Below, 8 sheets that contain sulfur are listed together with their band gap, ionisation energy and effective electron mass. All values were computed in the unnamed plane-wave code with r2SCAN.

```json
[
  {"crystal": "Zr3HfS8", "band gap (eV)": 1.560, "ionisation energy (eV)": 6.8, "electron mass (mₑ)": 0.480},
  {"crystal": "PbSO3", "band gap (eV)": 4.198, "ionisation energy (eV)": 5.9, "electron mass (mₑ)": 1.130},
  {"crystal": "GaInS2", "band gap (eV)": 2.335, "ionisation energy (eV)": 6.6, "electron mass (mₑ)": 0.229},
  {"crystal": "Zr3TiS8", "band gap (eV)": 1.055, "ionisation energy (eV)": 6.7, "electron mass (mₑ)": 0.550},
  {"crystal": "ZrS3", "band gap (eV)": 1.549, "ionisation energy (eV)": 6.3, "electron mass (mₑ)": 0.556},
  {"crystal": "Zr3SnS8", "band gap (eV)": 0.449, "ionisation energy (eV)": 6.9, "electron mass (mₑ)": 0.182},
  {"crystal": "HfS2", "band gap (eV)": 1.692, "ionisation energy (eV)": 6.7, "electron mass (mₑ)": 0.458},
  {"crystal": "TiS3", "band gap (eV)": 0.528, "ionisation energy (eV)": 5.6, "electron mass (mₑ)": 0.633}
]
```

Ionisation energy and effective electron mass are negatively correlated in this set: crystals whose ionisation energy is higher mostly have a smaller effective electron mass. Compared with GaInS2, Zr3HfS8 combines a higher ionisation energy (6.8 eV versus 6.6 eV) with a larger effective electron mass (0.480 mₑ versus 0.229 mₑ), contrary to the tendency stated above. The mean ionisation energy is 6.7 eV for the 4 crystals that contain zirconium and 6.2 eV for all other crystals in the table.